### Shear modulus, density and elastic constant C11 of crystals that contain oxygen

The shear modulus, density and elastic constant C11 in this table came from PET-OMat-S calculations run in UPET, one for each of the 13 crystals that contain oxygen.

| crystal | structure | shear modulus (GPa) | density (g/cm³) | C11 (GPa) |
|---|---|---|---|---|
| AlBO3 | R-3c | 125.69 | 3.500 | 471 |
| WO3 | ReO3 type | 125.22 | 6.708 | 590 |
| Sr2NbAlO6 | P4/mmm | 105.15 | 5.211 | 322 |
| SrZrO3 | cubic perovskite | 88.96 | 5.182 | 310 |
| SmO | rock salt | 80.23 | 9.064 | 302 |
| CrCuGe2O6 | R3 | 80.22 | 5.765 | 324 |
| Mn2Re2O7 | Fd-3m | 75.22 | 7.417 | 258 |
| VMn2AlO6 | R3 | 72.78 | 4.590 | 305 |
| ScGaIn2O6 | P-6m2 | 64.71 | 5.790 | 246 |
| Mn3SO6 | R3 | 58.22 | 4.630 | 264 |
| MnFeC2O6 | R-3 | 47.21 | 3.655 | 202 |
| MnCd3O4 | Pm-3m | 45.88 | 7.184 | 184 |
| Na4VO4 | I-4 | 16.42 | 2.119 | 48 |

Of all the crystals, AlBO3 had the highest shear modulus, 125.69 GPa, and Na4VO4 had the lowest shear modulus, 16.42 GPa. On the whole, shear modulus and elastic constant C11 moved together here. Where the shear modulus was higher, the elastic constant C11 was mostly higher. Take SrZrO3 and CrCuGe2O6. SrZrO3 had a higher shear modulus (88.96 GPa vs. 80.22 GPa) but a lower elastic constant C11 (310 GPa vs. 324 GPa), which went against the trend. The 3 crystals that contain aluminium had a mean shear modulus of 101.21 GPa, compared with 68.23 GPa for the others.